Here we look at 8 hydrogen-doped crystals. The table shows their maximum gap near the Fermi level, change in volume per atom and substitution energy. We calculated these values with r2SCAN, using the unnamed plane-wave code.

| crystal | crystal structure | defect | max. gap near the Fermi level (eV) | change in volume (%) | substitution energy (eV) |
|---|---|---|---|---|---|
| Ga2O3 | Ia-3 | H-doped, cell of 40 atoms | 3.29 | 1.6 | 5.70 |
| La2O3 | P-3m1 | H-doped, cell of 45 atoms | 4.17 | 0.0 | 5.90 |
| LiF | rock salt | H-doped, cell of 54 atoms | 8.09 | 0.1 | 5.53 |
| MgZnGe2O6 | R3 | H-doped, cell of 40 atoms | 3.82 | 1.2 | 6.09 |
| LiNbO3 | R3c | H-doped, cell of 70 atoms | 3.86 | 0.2 | 2.49 |
| Ca2SnO4 | Pbam | H-doped, cell of 56 atoms | 3.53 | 0.6 | 5.69 |
| Zn4SiSnO8 | F-43m | H-doped, cell of 56 atoms | 2.04 | 1.5 | 4.81 |
| SrTiO3 | cubic perovskite | H-doped, cell of 40 atoms | 2.42 | 0.2 | 4.40 |

Now compare the maximum gap near the Fermi level with the change in volume per atom. Crystals with a larger maximum gap near the Fermi level mostly have a smaller change in volume per atom. This is a tendency, not a strict rule. Not every crystal follows this trend. Compare H-doped MgZnGe2O6 with H-doped SrTiO3. H-doped MgZnGe2O6 has the larger maximum gap near the Fermi level of the two, 3.82 eV against 2.42 eV. Yet its change in volume per atom is larger, 1.2 % against 0.2 %. We treat only neutral defects. The defect energies are given for exchange of atoms with the pure elements.